# Data brief: formation energy and minimum direct gap of crystals of three elements

This brief covers 15 crystals of three elements. For each, it gives formation energy and minimum direct gap. The values come from PBEsol calculations run in ABINIT.

```
crystal	formation energy (eV/atom)	minimum direct gap (eV)
CaZnO2 (I4_1/amd)	-2.19	3.09
YGaO3 (C2/m)	-2.67	3.44
ScInO3 (C2/m)	-2.55	2.95
YAlO3 (R-3c)	-3.41	5.12
LuVO4 (I4_1/a)	-3.04	2.57
CdTiO3 (Imma)	-2.32	2.05
Al5GaN6 (P4/mmm)	-1.21	3.24
Sc4InN5 (C2/m)	-1.64	1.32
Zr3SiO8 (R-3m)	-3.16	3.34
Ba3SeO2 (I4/mmm)	-2.16	1.72
Al5As2P3 (R3m)	-0.51	2.23
MgHfN2 (I4_1/amd)	-1.62	0.71
ZrHfO4 (I4_1/a)	-3.54	4.24
LiTaO3 (R-3)	-2.74	4.49
Ga5As4P (R3m)	-0.33	0.61
```

The formation energy and the minimum direct gap tend to move in opposite directions. Crystals with a higher formation energy mostly have a smaller minimum direct gap. Compare Al5GaN6 with CdTiO3. The formation energy of Al5GaN6 is higher, at -1.21 eV/atom against -2.32 eV/atom. The minimum direct gap of Al5GaN6 is larger, at 3.24 eV against 2.05 eV. This breaks the trend. Ga5As4P has the highest formation energy in the table: -0.33 eV/atom. ZrHfO4 has the lowest: -3.54 eV/atom.